This screening covered 9 films with (111) faces. Their density of states near the Fermi level, mean nearest-neighbour distance and maximum atomic spin moment were computed with PBE in the unnamed plane-wave code and are collected in the table.

```
crystal         crystal structure                    film  DOS within 0.2 eV of the Fermi level (states/eV per atom)  mean nearest-neighbour distance (Å)  max. spin moment of an atom (μB)
Fe3Ge(111)             Cu3Au type                   4.2 Å                                                      1.097                               2.4705                               2.4
MnPt3(111)             Cu3Au type                  11.3 Å                                                      0.912                               2.7453                               4.0
Ga2Fe3Ni3(111)                  –  8 Å, Ni at the surface                                                      0.743                               2.4980                               2.5
Ga2Fe3Pt3(111)                  –  8 Å, Pt at the surface                                                      0.696                               2.5588                               2.6
MnNi6Pt(111)                    –  8 Å, Mn at the surface                                                      1.275                               2.5228                               3.7
VPt3(111)              Cu3Au type                   9.1 Å                                                      1.192                               2.6325                               1.1
Mn3Ga2Fe3(111)                  –  8 Å, Mn at the surface                                                      1.030                               2.5735                               3.2
Cs2MoCl6(111)               Fm-3m                  12.2 Å                                                      0.788                               2.6850                               1.3
Co(111)                       fcc                   4.1 Å                                                      0.806                               2.3952                               1.8
```

The maximum atomic spin moment and the mean nearest-neighbour distance appear to vary independently here. Averaged over the 3 crystals that contain manganese, the maximum atomic spin moment is 3.6 μB. For the remaining crystals the mean is 1.9 μB.